# Exercise: comparing lattice parameter a and lattice parameter b across crystals of space group P2/m that contain ruthenium

The following table collects the lattice parameter a and lattice parameter b for 15 crystals of space group P2/m that contain ruthenium. Every entry comes from a calculation with PBE in SIESTA.

```
crystal      a (Å)  b (Å)
Ru3WO8      4.6305  3.063
CoPdRu2Si8  6.9688  3.859
RhRu        6.4077  2.727
CoPtRu2Si8  6.9947  3.873
Ti2CoRuSi8  6.3917  3.666
IrRu2WO8    4.6000  3.092
CoRhRu2     4.5737  2.659
CoIr2RuSi8  6.9980  3.895
NiPtRu2     4.6081  2.691
CoNi2RuSi8  6.7772  3.846
HfTiNbRuN4  5.2851  3.161
HfTiRu2O8   4.6623  3.123
CoPd2RuSi8  6.9941  3.937
CoNiRu2Si8  6.6484  3.831
Ir2RuWO8    4.6089  3.115
```

In most rows, the lattice parameter b is larger when the lattice parameter a is larger. This is a tendency rather than a strict rule. Compare RhRu and HfTiRu2O8. RhRu has the larger lattice parameter a, 6.4077 Å against 4.6623 Å. But its lattice parameter b, 2.727 Å, is smaller than the 3.123 Å of HfTiRu2O8. The lattice parameter a ranges from 4.5737 Å for CoRhRu2 up to 6.9980 Å for CoIr2RuSi8. Going down the group in the series CoNiRu2Si8 6.6484 Å, CoPdRu2Si8 6.9688 Å, CoPtRu2Si8 6.9947 Å, the lattice parameter a grows steadily from one crystal to the next. RhRu and Ti2CoRuSi8 have almost equal lattice parameter a, 6.4077 Å and 6.3917 Å. Their lattice parameter b, however, is quite different, 2.727 Å for RhRu and 3.666 Å for Ti2CoRuSi8.